# Net spin moments per atom of crystals that contain oxygen

This table reports the net spin moments per atom of 7 crystals that contain oxygen, calculated with revPBE using SIESTA. Before these calculations, the structures had been relaxed with PBE. No calculation is involved in the mean atomic mass, which follows from the composition given by the formula.

| crystal | structure | mean atomic mass (u) | net moment per atom (μB) |
|---|---|---|---|
| TaIr2RuO8 | Cmm2 | 66 | 0.06 |
| VIr2RuO8 | Cmm2 | 55 | 0.06 |
| BaSrRu2O6 | Amm2 | 52 | 0.11 |
| La2AlFeO6 | C2/m | 46 | 0.50 |
| VRuO3 | R3c | 40 | 0.20 |
| TiRuO4 | Cmmm | 35 | 0.20 |
| TiVO4 | I4_1md | 27 | 0.17 |

There is a general tendency for the net spin moment per atom to be smaller where the mean atomic mass is higher. One deviation concerns La2AlFeO6 and TiVO4, where the mean atomic mass is higher for La2AlFeO6 (46 u, compared with 27 u for TiVO4) but the net spin moment per atom of La2AlFeO6 (0.50 μB) is larger than that of TiVO4 (0.17 μB).